## Calculated minimum direct gaps for crystals that contain zinc

Here are calculated minimum direct gaps for 12 crystals that contain zinc. The calculations were done with PBEsol in FLEUR. I used structures that had already been relaxed with r2SCAN. Mean atomic masses are not from the calculations but from the formulas.

| crystal | structure | mean atomic mass (u) | minimum direct gap (eV) |
|---|---|---|---|
| Mg5Zn2O7 | C2/m | 26 | 3.6 |
| Mg3ZnO4 | P4/mmm | 25 | 3.6 |
| MgZnO2 | P4/mmm | 30 | 2.9 |
| ZnSiO3 | Imm2 | 28 | 2.6 |
| Mg5ZnS6 | C2/m | 32 | 2.1 |
| Mg3ZnS4 | P4/mmm | 33 | 1.6 |
| MgZnTe2 | P3m1 | 86 | 1.2 |
| Zn5CdTe6 | P31m | 100 | 1.0 |
| Mg2ZnCdO4 | P3m1 | 36 | 0.8 |
| Mg3ZnSe4 | P4/mmm | 57 | 0.7 |
| ZnPt3O6 | Cmmm | 75 | 0.4 |
| Zn3CdO4 | Amm2 | 47 | 0.3 |

In the series Mg3ZnO4 3.6 eV, Mg3ZnS4 1.6 eV, Mg3ZnSe4 0.7 eV, only one element changes, moving down its group, and the minimum direct gap goes down every time. Sorting by mean atomic mass puts the crystals roughly, but not exactly, in order of falling minimum direct gap.

One exception is Zn5CdTe6: its mean atomic mass is higher than that of Zn3CdO4 (100 u against 47 u), yet its minimum direct gap is larger (1.0 eV against 0.3 eV). For the crystals that contain cadmium, 3 in all, the minimum direct gap averages 0.7 eV. For the remaining ones it averages 2.1 eV.